This table lists the lattice parameter b and volume per atom of 7 crystals of space group Fdd2 that contain arsenic. All values were calculated with PBE+U in VASP 6.6.1.

```
crystal      b (Å)  volume per atom (Å³)
Eu3Sb2As2    18.62                  31.2
Sr2GdSb2As2  18.11                  30.2
SrEu2As4     17.92                  28.5
SrV2As2O10   16.96                  13.0
CaV2As2O10   16.88                  12.6
V2CdAs2O10   17.09                  12.4
V2MnAs2O10   16.99                  12.2
```

The volume per atom and the lattice parameter b tend to rise together in this table. A crystal with a larger volume per atom will most often have a larger lattice parameter b. A few may break the pattern. Not every pair follows the trend. For SrV2As2O10 the volume per atom is 13.0 Å³ and the lattice parameter b is 16.96 Å. For V2CdAs2O10 they are 12.4 Å³ and 17.09 Å. So SrV2As2O10 has the larger volume per atom, but its lattice parameter b is smaller. CaV2As2O10 and V2MnAs2O10 likewise go against the tendency. With 12.6 Å³, CaV2As2O10 has a larger volume per atom than V2MnAs2O10, which has 12.2 Å³. But the lattice parameter b of CaV2As2O10 is smaller: 16.88 Å, compared with 16.99 Å for V2MnAs2O10. For Eu3Sb2As2 the lattice parameter b is 18.62 Å. No crystal in the table goes above that. For CaV2As2O10 it is 16.88 Å, and none goes below.